Calculations with LDA in FLEUR give the band gap and effective electron mass of the 13 crystals that contain oxygen shown in the table. Structural relaxation was carried out separately, with r2SCAN, prior to these calculations. The mean atomic mass column is derived from the formula of each crystal, not calculated. These results say nothing about whether each crystal can be made, and some of the crystals are known only from calculations.

| crystal | structure | band gap (eV) | electron mass (mₑ) | mean atomic mass (u) |
|---|---|---|---|---|
| ScAlO3 | cubic perovskite | 1.416 | 0.587 | 24.0 |
| ZnSiO3 | R3c | 3.743 | 0.336 | 28.3 |
| LaYAl2O6 | R32 | 4.393 | 1.196 | 37.8 |
| Li2TaNbO6 | Fm-3m | 1.921 | 0.391 | 38.4 |
| SiGeSn2O8 | Immm | 1.468 | 0.234 | 38.8 |
| Sr2ScNbO6 | Fm-3m | 2.709 | 0.569 | 40.9 |
| GeSnO4 | Cmmm | 0.967 | 0.192 | 42.6 |
| BaTiO3 | cubic perovskite | 1.730 | 0.570 | 46.6 |
| Sr3ZnO4 | Cmmm | 1.800 | 0.289 | 49.0 |
| HfGeO4 | P-4m2 | 1.145 | 0.261 | 52.5 |
| HfGeO4 | Cmmm | 1.536 | 0.343 | 52.5 |
| In2O3 | R-3c | 1.091 | 0.152 | 55.5 |
| ZrHf3O8 | Pm-3m | 3.259 | 0.830 | 62.9 |

In general, the larger the effective electron mass, the larger the band gap, although the trend is not strict. Compare ScAlO3 and ZnSiO3: the effective electron mass is 0.587 mₑ for ScAlO3 and 0.336 mₑ for ZnSiO3, so ScAlO3 has the larger effective electron mass. Its band gap, however, is smaller: 1.416 eV against 3.743 eV. The largest effective electron mass in the table belongs to LaYAl2O6, with 1.196 mₑ. The smallest belongs to In2O3, with 0.152 mₑ. For the 4 entries that contain germanium, the effective electron mass averages 0.258 mₑ. For all other entries it averages 0.547 mₑ.